Listed here are 18 crystals that contain phosphorus together with their band gaps. The calculations used HSE03 as implemented in VASP. The structures used here had earlier been relaxed with PBEsol. The mean atomic mass follows directly from each formula and is not a result of the calculations.

| crystal | mean atomic mass (u) | band gap (eV) |
|---|---|---|
| In3AsP2 (P3m1) | 80.22 | 0.9 |
| VIn2PO8 (Amm2) | 36.63 | 4.3 |
| Al8Sb4As3P (R3m) | 59.91 | 1.0 |
| AlGa3As2P2 (Cm) | 55.99 | 1.8 |
| AlIn2P3 (Cc) | 58.26 | 2.1 |
| B2PN (Cm) | 16.65 | 2.6 |
| AlGa3AsP3 (Amm2) | 50.50 | 1.8 |
| Ga3Sb2P (Imm2) | 80.61 | 0.8 |
| GaIn5As5P (P3m1) | 87.45 | 0.3 |
| AlInSbP (P3m1) | 73.63 | 0.6 |
| In6SbAs3P2 (P31m) | 91.45 | 0.6 |
| Al2PN (Pmc2_1) | 24.74 | 1.2 |
| Ga2InB2P5 (I-4m2) | 43.08 | 1.0 |
| Al7SbAs5P (R3m) | 51.16 | 0.8 |
| Al2Ga5As6P (R3m) | 63.08 | 1.6 |
| Na3P (Fm-3m) | 24.99 | 1.2 |
| GaP (zinc blende) | 50.35 | 2.1 |
| AlIn3P4 (I2_12_12_1) | 61.92 | 1.9 |

Crystals with a larger band gap mostly have a lower mean atomic mass. The trend does not hold for AlIn3P4 and Ga2InB2P5. Although the band gap of AlIn3P4 is larger (1.9 eV versus 1.0 eV), its mean atomic mass is higher (61.92 u versus 43.08 u). AlIn2P3 and Al2PN are another exception. AlIn2P3 has the larger band gap (2.1 eV against 1.2 eV), yet its mean atomic mass is higher, at 58.26 u compared with 24.74 u. VIn2PO8 and GaIn5As5P mark the two ends of the range in band gap, with 4.3 eV and 0.3 eV.